## Volume per atom, lattice parameter b and density of crystals of space group P2_1 from calculation

Calculations with LDA in SIESTA supply the volume per atom, lattice parameter b and density of the 10 crystals of space group P2_1 gathered in the following table.

| crystal | volume per atom (Å³) | b (Å) | density (g/cm³) |
|---|---|---|---|
| CoPtGe2 | 14.1 | 4.547 | 11.7 |
| HfWO4 | 10.5 | 4.964 | 11.2 |
| RuMoGe2 | 14.4 | 4.847 | 9.9 |
| CoPdGe2 | 13.5 | 4.722 | 9.5 |
| CoNiGe2 | 12.0 | 4.589 | 9.1 |
| HfMoO4 | 10.5 | 5.003 | 8.9 |
| ScTaO4 | 10.5 | 5.019 | 7.7 |
| ZrNbO4 | 11.0 | 5.088 | 6.3 |
| Ga3AsPN | 17.1 | 5.953 | 5.3 |
| Mg2SiGeN4 | 11.1 | 5.051 | 3.8 |

Where the lattice parameter b is larger, the density is usually lower. An exception appears with HfWO4 and CoNiGe2. Although HfWO4 has the larger lattice parameter b (4.964 Å against 4.589 Å), its density of 11.2 g/cm³ is higher than the 9.1 g/cm³ of CoNiGe2.